## Calculated longitudinal speed of sound and maximum zone-centre phonon frequency without LO shift of crystals of space group Imm2

The following table holds the longitudinal speed of sound and maximum zone-centre phonon frequency without LO shift of 11 crystals of space group Imm2. The values come from calculations in SevenNet 0.13.0 with SevenNet-l3i5. Whether each of these crystals can be made is not settled by such calculations, and some of them exist only on paper.

```json
[
  {"crystal": "ZnCdHgTe3", "longitudinal speed of sound (km/s)": 3.0, "max. phonon at Γ, no LO shift (cm⁻¹)": 164.4},
  {"crystal": "TaPd3Rh5", "longitudinal speed of sound (km/s)": 4.9, "max. phonon at Γ, no LO shift (cm⁻¹)": 189.7},
  {"crystal": "Pd3Rh5W", "longitudinal speed of sound (km/s)": 5.1, "max. phonon at Γ, no LO shift (cm⁻¹)": 204.0},
  {"crystal": "FeCoNi", "longitudinal speed of sound (km/s)": 5.9, "max. phonon at Γ, no LO shift (cm⁻¹)": 251.9},
  {"crystal": "NiRu5Si3Ge3", "longitudinal speed of sound (km/s)": 5.5, "max. phonon at Γ, no LO shift (cm⁻¹)": 286.1},
  {"crystal": "Mg3Se2S", "longitudinal speed of sound (km/s)": 5.0, "max. phonon at Γ, no LO shift (cm⁻¹)": 318.9},
  {"crystal": "Mg5TeSe2S2", "longitudinal speed of sound (km/s)": 4.8, "max. phonon at Γ, no LO shift (cm⁻¹)": 333.1},
  {"crystal": "YScInN3", "longitudinal speed of sound (km/s)": 6.8, "max. phonon at Γ, no LO shift (cm⁻¹)": 525.3},
  {"crystal": "ZrHf3TiN5", "longitudinal speed of sound (km/s)": 6.2, "max. phonon at Γ, no LO shift (cm⁻¹)": 531.8},
  {"crystal": "SrCaHf2O6", "longitudinal speed of sound (km/s)": 6.2, "max. phonon at Γ, no LO shift (cm⁻¹)": 785.2},
  {"crystal": "MoSi2C3", "longitudinal speed of sound (km/s)": 8.7, "max. phonon at Γ, no LO shift (cm⁻¹)": 792.0}
]
```

As a tendency, the crystals with the higher maximum zone-centre phonon frequencies without LO shift also have the higher longitudinal speeds of sound. Mg5TeSe2S2 and Pd3Rh5W depart from this tendency. The maximum zone-centre phonon frequency without LO shift of Mg5TeSe2S2 is higher (333.1 cm⁻¹ against 204.0 cm⁻¹), but its longitudinal speed of sound is lower (4.8 km/s against 5.1 km/s). The longitudinal speed of sound is highest for MoSi2C3, at 8.7 km/s, and lowest for ZnCdHgTe3, at 3.0 km/s. The maximum zone-centre phonon frequency without LO shift of SrCaHf2O6, 785.2 cm⁻¹, is close to that of MoSi2C3, 792.0 cm⁻¹. Their longitudinal speeds of sound differ clearly: 6.2 km/s against 8.7 km/s.